The table below lists the defect formation energy, outward shift of the neighbours and maximum shift of a host atom of 12 germanium vacancies, all calculated with PBEsol in GPAW.

```
crystal  crystal structure                                                defect  defect formation energy (eV)  mean outward shift of neighbours (Å)  max. shift of a host atom (Å)
GeSe                   R3m                          Ge vacancy, cell of 31 atoms                         0.739                                 0.021                            0.1
Ge2SeS                   –     Ge vacancy (5-fold site), sheet, cell of 35 atoms                         0.969                                 0.045                            0.2
Ge3SnO8               Immm            Ge vacancy (site 2 of 2), cell of 35 atoms                        11.790                                 0.098                            0.2
SiGe7                 Cmm2            Ge vacancy (site 3 of 5), cell of 31 atoms                         2.414                                -0.353                            0.4
SiGe                  Pmma                          Ge vacancy, cell of 31 atoms                         2.985                                -0.355                            0.5
Si3Ge                   R3            Ge vacancy (site 2 of 3), cell of 23 atoms                         3.370                                -0.243                            0.5
Ge3C                  P3m1            Ge vacancy (site 5 of 6), cell of 31 atoms                         0.870                                 0.106                            0.5
SiGe3                 C2/m  Ge vacancy (next to 2 Ge and 2 Si), cell of 31 atoms                         2.971                                -0.379                            0.5
Si7Ge3                Imm2            Ge vacancy (site 1 of 2), cell of 29 atoms                         3.417                                -0.391                            0.5
SiGe5                I-4m2            Ge vacancy (site 3 of 3), cell of 29 atoms                         2.857                                -0.442                            0.5
GeS2                 I-42d                          Ge vacancy, cell of 29 atoms                         2.418                                -0.634                            1.0
SiGe4                 C2/m            Ge vacancy (site 2 of 4), cell of 29 atoms                         2.556                                -0.582                            2.0
```

At 0.106 Å, the outward shift of the neighbours of the Ge vacancy in Ge3C is largest among these crystals, and at -0.634 Å, that of the Ge vacancy in GeS2 is smallest. Sorting the crystals by maximum shift of a host atom reveals a general tendency for the outward shift of the neighbours to be smaller where the maximum shift of a host atom is larger. A counterexample is provided by the Ge vacancy in Ge3C, whose maximum shift of a host atom of 0.5 Å is larger than the 0.4 Å of the Ge vacancy in SiGe7, while its outward shift of the neighbours of 0.106 Å is larger than that of the Ge vacancy in SiGe7, which is -0.353 Å. Separating the table into the 7 crystals that contain silicon and the rest gives mean values of the outward shift of the neighbours of -0.392 Å and -0.073 Å respectively.